**Crystals of space group P3m1: band gaps**

We calculated the band gaps of 8 crystals of space group P3m1. The method was PBE, and the program was Elk. All calculations start from structures that PBEsol had already relaxed. Unlike the other columns, the mean atomic mass is not computed. It is fixed by the composition.

```
crystal,band gap (eV),mean atomic mass (u)
GaInSb2,0.000,107
ZnHgSeS,0.000,94
AlIn2SbAs2,0.000,88
Zn3CdS4,1.655,55
YScIn2N4,0.844,52
SiGe,0.418,50
MgCdS2,2.030,50
Mg2AsCl,1.298,40
```

Of the crystals listed, 3 contain indium. These have a mean band gap of 0.281 eV, compared with 1.080 eV for the remainder. There is an inverse tendency between mean atomic mass and band gap. Crystals with a higher mean atomic mass mostly show a smaller band gap. Compare Zn3CdS4 with SiGe. The mean atomic mass is 55 u for Zn3CdS4 and 50 u for SiGe. The band gap, however, is 1.655 eV for Zn3CdS4 and 0.418 eV for SiGe, so that of Zn3CdS4 is larger.